## Point defects in crystals that contain indium: maximum shift of a host atom and outward shift of the neighbours

This table contains maximum shift of a host atom and outward shift of the neighbours of 7 point defects in crystals that contain indium. The values come from PBE calculations run in VASP.

```
crystal    crystal structure                                                               defect  max. shift of a host atom (Å)  mean outward shift of neighbours (Å)
Ga3In2As5                R3m                           As vacancy (site 2 of 5), cell of 29 atoms                          0.464                                -0.263
GaInSbAs                  Pm                 Sb vacancy (next to 1 Ga and 3 In), cell of 31 atoms                          0.643                                -0.175
In2SbAs                P-4m2  Sb vacancy, +2% biaxial strain in the (001) plane, cell of 31 atoms                          0.657                                -0.037
GaInSbP                 P3m1                    Sb-on-In antisite (site 1 of 3), cell of 36 atoms                          0.158                                 0.119
Al3InN4                   Pm                            N vacancy (site 3 of 4), cell of 31 atoms                          0.393                                 0.016
Sc2InN3               I4/mmm                                  In-on-Sc antisite, cell of 30 atoms                          0.084                                 0.058
In2O3                   Ia-3                           In vacancy (site 1 of 2), cell of 39 atoms                          0.245                                 0.174
```

The maximum shift of a host atom ranges from 0.084 Å for the In-on-Sc antisite in Sc2InN3 to 0.657 Å for the Sb vacancy in In2SbAs. Outward shift of the neighbours and maximum shift of a host atom tend to move in opposite directions here. Crystals with a larger outward shift of the neighbours mostly show a smaller maximum shift of a host atom. The Sb vacancy in In2SbAs and the As vacancy in Ga3In2As5 do not follow this tendency. The Sb vacancy in In2SbAs has the larger outward shift of the neighbours (-0.037 Å against -0.263 Å), but its maximum shift of a host atom is larger (0.657 Å against 0.464 Å). Mean maximum shift of a host atom: 0.588 Å for the 3 crystals that contain arsenic, 0.220 Å for the remaining ones.